### Crystals that contain sulfur: c-axis lattice thermal conductivity at 300 K and minimum direct gap

Listed here are 11 crystals that contain sulfur together with their c-axis lattice thermal conductivity at 300 K and minimum direct gap. The values come from PBEsol calculations run in VASP.

| crystal | c-axis lattice thermal conductivity at 300 K (W/(m K)) | minimum direct gap (eV) |
|---|---|---|
| LiZnPS4 (I-4) | 4 | 3.01 |
| Na4SeS (P4/mmm) | 3 | 2.16 |
| RbNaS (P4/nmm) | 1 | 2.42 |
| Al2CdS4 (I-4) | 7 | 2.88 |
| CsKS (P4/nmm) | 1 | 2.35 |
| Na6SeS2 (I4/mmm) | 2 | 2.21 |
| AlAsS4 (I-4) | 5 | 1.75 |
| LiGeBS4 (I-4) | 9 | 2.88 |
| CsInS2 (R-3m) | 2 | 1.96 |
| Zn3TeS2 (P3m1) | 9 | 0.24 |
| NaNbS2 (P6_3/mmc) | 4 | 1.41 |

Knowing the minimum direct gap of a crystal here says little about its c-axis lattice thermal conductivity at 300 K.